The following table gathers calculated surface energy and mean nearest-neighbour distance for 20 films that contain nitrogen. The calculations were performed in SevenNet 0.13.0 at the SevenNet-0 level.

\begin{tabular}{lrrrr}
\hline
crystal & crystal structure & film & surface energy (J/m²) & mean nearest-neighbour distance (Å) \\
\hline
B2PN(11-20) & R3m & 8.7 Å & 0.1 & 1.634 \\
BeSiN2(110) & I-42d & 5.8 Å & 2.2 & 1.670 \\
Ge2SiN4(010) & P2\_1/m & 7.6 Å & 2.0 & 1.747 \\
CsCSN(100) & Pnma & 4.0 Å & 0.1 & 1.764 \\
Ti2N2O(110) & Cmc2\_1 & 20.5 Å & 0.9 & 1.853 \\
Al4GaN5(100) & C2/m & 8.4 Å & 3.6 & 1.912 \\
YAlGaN3(100) & P2\_1 & 10.2 Å & 1.4 & 1.937 \\
ScGaN2(10-10) & R-3m & 5.4 Å & 1.2 & 1.942 \\
AlGaIn2N4(11-20) & P3m1 & 6.7 Å & 1.2 & 1.957 \\
Ti5CN4(010) & Immm & 4.3 Å & 1.5 & 1.992 \\
Mg2SbN3(100) & Cmc2\_1 & 5.1 Å & 1.2 & 2.010 \\
Ti3CN2(10-10) & P-3m1 & 10.5 Å & 2.7 & 2.026 \\
TiNb3CN3(11-20) & R3m & 4.6 Å & 2.0 & 2.067 \\
GaInAsN(11-20) & P3m1 & 3.8 Å & 0.3 & 2.077 \\
Ti2NbCN2(001) & Immm & 18.3 Å & 2.4 & 2.115 \\
Nb2CN(100) & Imm2 & 9.0 Å & 1.9 & 2.163 \\
TaN(10-10) & NiAs type & 7.5 Å & 1.4 & 2.166 \\
NbN(10-10) & NiAs type & 10.3 Å & 1.2 & 2.177 \\
Zr6CN5(100) & C2/m & 9.8 Å & 2.0 & 2.216 \\
ZrN(001) & rock salt & 6.8 Å & 1.3 & 2.260 \\
\hline
\end{tabular}

The extremes of mean nearest-neighbour distance are found in ZrN(001) (2.260 Å) and B2PN(11-20) (1.634 Å). The mean nearest-neighbour distance does not appear to follow the surface energy in any consistent way here.